**Mean nearest-neighbour distance and in-plane Young's modulus of single layers**

The table below lists the mean nearest-neighbour distance and in-plane Young's modulus of 10 single layers, all calculated with PBE in CP2K.

| crystal | mean nearest-neighbour distance (Å) | in-plane Young's modulus (N/m) |
|---|---|---|
| NbAsSe4 | 2.537 | 43.17 |
| CrS2 | 2.358 | 60.72 |
| Bi2Se3 | 2.936 | 64.39 |
| SbAsS3 | 2.636 | 72.97 |
| SnBiSbTe4 | 3.121 | 73.18 |
| Ga3P2N | 2.004 | 74.14 |
| MoTe2 | 2.756 | 77.00 |
| WMoTe4 | 2.753 | 81.28 |
| WTe2 | 2.755 | 85.69 |
| YClO | 2.507 | 109.69 |

Of all the crystals in the table, SnBiSbTe4 has the largest mean nearest-neighbour distance, 3.121 Å, and Ga3P2N the smallest, 2.004 Å. The mean nearest-neighbour distance and the in-plane Young's modulus do not appear to be related in any clear way here. NbAsSe4 and YClO have nearly the same mean nearest-neighbour distance, 2.537 Å and 2.507 Å, but clearly different in-plane Young's moduli: 43.17 N/m and 109.69 N/m.